Formation energy and lattice parameter a across a set of crystals of space group Pm-3n that contain gold

For 6 crystals of space group Pm-3n that contain gold the table gives formation energy and lattice parameter a. The numbers were calculated with PBEsol, run in the unnamed plane-wave code. The formula alone gives the mean atomic mass. It does not depend on the calculations.

```
crystal  formation energy (eV/atom)  mean atomic mass (u)  a (Å)
Ga3Au                       -0.0319                   102  5.201
In3Au                        0.0127                   135  5.684
V3Au                        -0.0861                    87  4.808
Tl3Au                        0.0853                   203  5.885
Nb3Au                       -0.1375                   119  5.174
AuHg3                        0.0673                   200  5.508
```

The largest lattice parameter a belongs to Tl3Au, at 5.885 Å, and the smallest lattice parameter a to V3Au, at 4.808 Å. As the mean atomic mass goes up, the lattice parameter a mostly goes up with it.

Nb3Au breaks this: its mean atomic mass is higher than that of Ga3Au, 119 u against 102 u, yet its lattice parameter a is smaller, 5.174 Å against 5.201 Å. Here only one element changes, down a group, and the lattice parameter a rises every time: Ga3Au 5.201 Å, In3Au 5.684 Å, Tl3Au 5.885 Å.